## Calculated longitudinal speed of sound, entropy at 298 K, Fermi velocity and Grüneisen parameter for crystals of two elements

This page collects calculated values of longitudinal speed of sound, entropy at 298 K, Fermi velocity and Grüneisen parameter for 6 crystals of two elements. All calculations were carried out in VASP with PBEsol.

```
crystal   structure  longitudinal speed of sound (km/s)  entropy at 298 K (J/(K·mol of atoms))  mean Fermi velocity (×10⁵ m/s)  Grüneisen parameter at 300 K
YPt3     Cu3Au type                               4.330                                  38.96                            4.06                          2.34
TaW2           Fmmm                               4.863                                  33.43                            7.94                          1.64
Ag3Au    Cu3Au type                               3.728                                  42.44                           10.78                          2.56
Cu3Sn    Cu3Au type                               4.540                                  38.45                           10.91                          2.59
Al3Ag          R-3m                               5.373                                  30.81                           10.98                          2.13
HfN       rock salt                               6.098                                  22.03                           11.06                          1.83
```

Taken as a whole, the entries with a higher Fermi velocity also show a higher longitudinal speed of sound in most cases. Ag3Au and YPt3 run counter to this tendency. Ag3Au has the higher Fermi velocity of the two, 10.78 ×10⁵ m/s against 4.06 ×10⁵ m/s, but a lower longitudinal speed of sound, 3.728 km/s against 4.330 km/s. With Fermi velocities of 10.78 ×10⁵ m/s and 10.98 ×10⁵ m/s, Ag3Au and Al3Ag are nearly alike in this respect, but their longitudinal speeds of sound, 3.728 km/s and 5.373 km/s, are clearly apart. Among the crystals listed, HfN has the highest Fermi velocity, at 11.06 ×10⁵ m/s, while YPt3 has the lowest, at 4.06 ×10⁵ m/s.